Table of maximum atomic spin moment, density and mean nearest-neighbour distance for crystals of space group F-43m

We calculated the maximum atomic spin moment, density and mean nearest-neighbour distance of 16 crystals of space group F-43m. The method was PBEsol. The program was the unnamed code. The results are collected in the table below.

```
crystal     max. spin moment of an atom (μB)  density (g/cm³)  mean nearest-neighbour distance (Å)
GdInPt4                                6.917            16.21                                2.819
LaTbCo4                                5.842            10.11                                2.628
CuAgRhRu                               0.715            11.25                                2.621
YScFe4                                 1.640             6.96                                2.606
CoCuAgMo                               0.777            10.23                                2.581
MnCoIrSi                               3.172            11.43                                2.508
MnFeRhSi                               2.924             8.54                                2.481
InFe4AuSe8                             0.896             7.20                                2.405
GaMo4S8                                0.085             5.22                                2.315
KEuHfNbO6                              6.726             7.02                                2.165
NaEuHfWO6                              6.725             8.26                                2.128
BaSrFeBiO6                             2.306             7.11                                2.108
KEuHfCrO6                              6.468             7.18                                2.064
ZnCdNi4O8                              0.741             6.28                                1.952
TiNi4SnO8                              1.507             5.98                                1.945
TiNi4SiO8                              1.514             5.39                                1.823
```

There is a tendency in the table. Crystals with a higher density generally show a larger mean nearest-neighbour distance. It holds for most crystals, but not necessarily for all. The trend has exceptions, and NaEuHfWO6 and YScFe4 are one example. NaEuHfWO6 has a higher density than YScFe4 (8.26 g/cm³ versus 6.96 g/cm³). Still, the mean nearest-neighbour distance of NaEuHfWO6 is smaller (2.128 Å versus 2.606 Å). The density is highest for GdInPt4. Its value is 16.21 g/cm³. The density is lowest for GaMo4S8. Its value is 5.22 g/cm³.